The density of states near the Fermi level and formation energy in the following table were computed in GPAW with LDA, for 15 crystals of space group P6_3/mmc.

```
crystal  DOS within 0.2 eV of the Fermi level (states/eV per atom)  formation energy (eV/atom)
LuTaN2                                                       0.025                      −1.931
V2PC                                                         0.451                      −0.803
Ni2Ge                                                        0.576                      −0.347
Nb2PC                                                        0.314                      −0.922
Mn3Ga                                                        1.417                       0.023
Ta2PC                                                        0.287                      −0.867
YTaN2                                                        0.041                      −1.883
Ni2Si                                                        0.535                      −0.587
WN                                                           0.305                      −0.649
MoC                                                          0.332                      −0.005
BaCuP                                                        0.211                      −0.788
Ni2Sn                                                        0.571                      −0.218
TiMoN2                                                       0.398                      −1.414
NbMoN2                                                       0.309                      −1.165
TaSi                                                         0.816                       0.280
```

On the whole, the density of states near the Fermi level tends to be higher where the formation energy is higher. BaCuP and TiMoN2 go against this. The formation energy of BaCuP is higher (−0.788 eV/atom against −1.414 eV/atom), but its density of states near the Fermi level is lower than that of TiMoN2 (0.211 states/eV per atom against 0.398 states/eV per atom). The same happens with MoC and Ni2Si. Although MoC has a higher formation energy than Ni2Si (−0.005 eV/atom versus −0.587 eV/atom), it has a density of states near the Fermi level of 0.332 states/eV per atom, which is lower than the 0.535 states/eV per atom found for Ni2Si. The 5 crystals that contain nitrogen have a mean density of states near the Fermi level of 0.216 states/eV per atom, the others one of 0.551 states/eV per atom.